Crystals of space group P-6m2: c-axis Drude plasma energy, Debye temperature, shear modulus and elastic constant C44

I calculated the c-axis Drude plasma energy, Debye temperature, shear modulus and elastic constant C44 of 9 crystals of space group P-6m2 with PBEsol in VASP, and the table below lists the results.

| crystal | c-axis Drude plasma energy (eV) | elastic Debye temperature (K) | shear modulus (GPa) | C44 (GPa) |
|---|---|---|---|---|
| TiV2CN2 | 2.433 | 924.71 | 198.76 | 170 |
| NbVN2 | 3.383 | 873.66 | 236.60 | 244 |
| TiMoN2 | 1.403 | 858.56 | 228.19 | 223 |
| TaMoN2 | 5.645 | 612.91 | 199.09 | 159 |
| HfTiN2 | 5.778 | 602.82 | 160.70 | 110 |
| Mo2AsP | 5.959 | 529.69 | 128.71 | 173 |
| CuRu3 | 5.248 | 478.24 | 134.01 | 97 |
| CuRh3 | 5.323 | 421.89 | 104.90 | 74 |
| Al3Ni | 6.238 | 350.69 | 25.99 | 17 |

- Where the shear modulus is higher, the Debye temperature tends to be higher too, with some exceptions.
- An exception I find is TiMoN2, whose shear modulus (228.19 GPa) is higher than that of TiV2CN2 (198.76 GPa) while its Debye temperature (858.56 K) is lower than that of TiV2CN2 (924.71 K).
- For the 5 entries that contain nitrogen, the mean shear modulus comes to 204.67 GPa, compared with 98.40 GPa for all others.
- The shear modulus ranges from 25.99 GPa for Al3Ni to 236.60 GPa for NbVN2.
- TiV2CN2 and TaMoN2 are almost equal in shear modulus, at 198.76 GPa and 199.09 GPa. Their Debye temperatures, 924.71 K and 612.91 K, are not.